Take 10 crystals of space group Pnma. Their density and mean nearest-neighbour distance were worked out with MACE-MPA-0 in MACE 0.3.16, and that is what the table shows. The mean atomic mass isn't a result of the calculations. It follows directly from the formula.

```
crystal  mean atomic mass (u)  density (g/cm³)  mean nearest-neighbour distance (Å)
TaIrSi                 133.75           14.996                               2.4886
AgTe                   117.73            7.085                               2.8508
HfMoC                   95.48           11.324                               2.1525
BaCeO3                  65.09            6.178                               2.3557
ZrSi                    59.65            5.627                               2.5905
MnCoP                   48.28            7.114                               2.2430
Y2ZrO5                  43.63            4.891                               2.1456
CdTiO3                  41.65            6.092                               2.0441
CaRuO3                  37.83            5.368                               2.0750
CaLiN                   20.34            2.373                               2.1966
```

The mean nearest-neighbour distance and the mean atomic mass go the same way on the whole, in that the larger the one, the higher the other, as a rule rather than without fail. An exception is ZrSi: its mean nearest-neighbour distance is larger than that of HfMoC (2.5905 Å against 2.1525 Å), yet its mean atomic mass is lower (59.65 u against 95.48 u). Another exception shows up when you put CaLiN next to Y2ZrO5. The mean nearest-neighbour distance of CaLiN is larger, 2.1966 Å to 2.1456 Å, while its mean atomic mass is lower, 20.34 u to 43.63 u. AgTe comes out with the largest mean nearest-neighbour distance in the table, 2.8508 Å, while CdTiO3 has the smallest, 2.0441 Å. For HfMoC and Y2ZrO5 the mean nearest-neighbour distance barely differs (2.1525 Å, 2.1456 Å), whereas the mean atomic mass clearly does (95.48 u, 43.63 u).